For 6 crystals of space group P2 that contain sulfur, we calculated the effective electron mass, lattice parameter a and effective hole mass with r2SCAN, using VASP. The results are collected in the table below. The mean atomic mass listed alongside is simply derived from each formula.

```
crystal	electron mass (mₑ)	a (Å)	hole mass (mₑ)	mean atomic mass (u)
ZrSnTeS3	0.6	6.21	2.538	72.29
Ca2Ag3AuSi2S8	0.6	6.79	0.963	57.09
Ca2AgAu3Si2S8	0.3	6.32	0.521	68.22
Hf3SnS8	0.6	5.75	0.408	75.89
ZnCd5SeS5	0.1	5.84	0.364	72.23
Zn2Cd2TeSe2S	0.1	5.91	0.262	84.15
```

- At the top end of the lattice parameter a values sits Ca2Ag3AuSi2S8 with 6.79 Å. At the bottom end is Hf3SnS8 with 5.75 Å.
- Crystals with a larger lattice parameter a mostly show a lower mean atomic mass, although not every pair need follow this.
- Compare ZrSnTeS3 and ZnCd5SeS5. ZrSnTeS3 has the larger lattice parameter a, 6.21 Å against 5.84 Å, yet the mean atomic mass of ZrSnTeS3, at 72.29 u, is higher than the 72.23 u of ZnCd5SeS5.